## Computed work function and density of states near the Fermi level for films that contain aluminium

The following table gives calculated values for 16 films that contain aluminium. The work function and density of states near the Fermi level were computed with PBEsol, and all runs were performed with SIESTA 5.4.2.

```
crystal           crystal structure                     film  work function (eV)  DOS within 0.2 eV of the Fermi level (states/eV per atom)
Li9Al4(001)                    C2/m                   15.5 Å               2.392                                                       0.27
Al2WMoSi2(100)                    –   8 Å, Al at the surface               3.103                                                       0.72
Na2MgAlSi2(100)                   –   8 Å, Mg at the surface               3.341                                                       0.54
LiAl(110)                     Fd-3m                    6.7 Å               3.794                                                       0.26
AlPd4Si3(001)                     –  12 Å, Al at the surface               3.872                                                       0.29
NbAl(010)                      Cmmm                    6.4 Å               3.944                                                       0.69
Ti2Al(11-20)                      –   9 Å, Al at the surface               4.097                                                       1.33
ZnAlGa(0001)                   R-3m                   20.6 Å               4.119                                                       0.31
Al4Ni3Pt(100)                  Cmmm                   11.6 Å               4.169                                                       0.48
Al3Cd2B10(11-20)                  –   8 Å, Cd at the surface               4.254                                                       0.23
Al2Pt(110)             antifluorite                    8.3 Å               4.350                                                       0.43
Al2Ru2Ge(001)                     –  14 Å, Ge at the surface               4.358                                                       0.26
Al3Au4Ge(001)                     –  12 Å, Ge at the surface               4.455                                                       0.31
AlNiRu(001)                    Cmcm                    7.5 Å               4.519                                                       1.02
Al2NiCu(110)                 P4/mmm                    6.1 Å               4.641                                                       0.41
AlB2(11-20)                       –   8 Å, Al at the surface               4.869                                                       0.19
```

The work function ranges from 2.392 eV for Li9Al4(001) to 4.869 eV for AlB2(11-20). A comparison of work function and density of states near the Fermi level across the table reveals no clear trend. For the 3 entries that contain silicon, the mean work function amounts to 3.439 eV, as against 4.151 eV for the remainder.